For 12 gallium-doped crystals, the change in volume per atom, distance to the site's neighbours and substitution energy were calculated with MACE at the MACE-MPA-0+D3(BJ) level and are given in the table.

<table>
<tr><th>crystal</th><th>crystal structure</th><th>defect</th><th>change in volume (%)</th><th>mean distance to neighbours (Å)</th><th>substitution energy (eV)</th></tr>
<tr><td>SiO2</td><td>P3_121</td><td>Ga-doped, cell of 27 atoms</td><td>3.1</td><td>1.825</td><td>5.0</td></tr>
<tr><td>BaSnF4</td><td>P4/nmm</td><td>Ga-doped, cell of 24 atoms</td><td>1.9</td><td>1.949</td><td>0.8</td></tr>
<tr><td>SiC</td><td>zinc blende</td><td>Ga-doped, cell of 54 atoms</td><td>0.7</td><td>1.998</td><td>1.6</td></tr>
<tr><td>InAlN2</td><td>I-42d</td><td>Ga-doped, cell of 40 atoms</td><td>0.6</td><td>1.949</td><td>1.9</td></tr>
<tr><td>ZnGeO3</td><td>Pnma</td><td>Ga-doped, cell of 40 atoms</td><td>0.6</td><td>1.989</td><td>0.2</td></tr>
<tr><td>MnAlFe2</td><td>Immm</td><td>Ga-doped, +0.75% biaxial strain in the (100) plane, cell of 32 atoms</td><td>0.2</td><td>2.454</td><td>0.6</td></tr>
<tr><td>Zn4SiSnO8</td><td>I-4</td><td>Ga-doped, cell of 28 atoms</td><td>0.2</td><td>1.885</td><td>−0.5</td></tr>
<tr><td>ZnSiN2</td><td>R3m</td><td>Ga-doped, cell of 28 atoms</td><td>−0.2</td><td>1.932</td><td>−0.6</td></tr>
<tr><td>Cd4TeSeS2</td><td>P3m1</td><td>Ga-doped, cell of 32 atoms</td><td>−1.2</td><td>2.455</td><td>0.3</td></tr>
<tr><td>Cu2ZnSnS4</td><td>I-42m</td><td>Ga-doped, cell of 32 atoms</td><td>−1.6</td><td>2.305</td><td>−0.7</td></tr>
<tr><td>HfS2</td><td>CdI2 type</td><td>Ga-doped, cell of 27 atoms</td><td>−1.8</td><td>2.506</td><td>4.1</td></tr>
<tr><td>ZrSnSe2S2</td><td>P3m1</td><td>Ga-doped, cell of 24 atoms</td><td>−4.0</td><td>2.513</td><td>0.2</td></tr>
</table>

Crystals with a larger distance to the site's neighbours mostly have a smaller change in volume per atom. Ga-doped SiC has a larger distance to the site's neighbours than Ga-doped ZnSiN2 (1.998 Å against 1.932 Å), but its change in volume per atom is larger (0.7 % against −0.2 %). The same kind of exception occurs for Ga-doped BaSnF4 and Ga-doped Zn4SiSnO8. Although Ga-doped BaSnF4 has the larger distance to the site's neighbours of the two (1.949 Å against 1.885 Å), its change in volume per atom is larger: 1.9 % against 0.2 %. For the 4 crystals that contain sulfur, the mean distance to the site's neighbours is 2.445 Å. The rest have a mean of 1.998 Å. The defect energies refer to neutral defects, with atoms exchanged with the pure elements.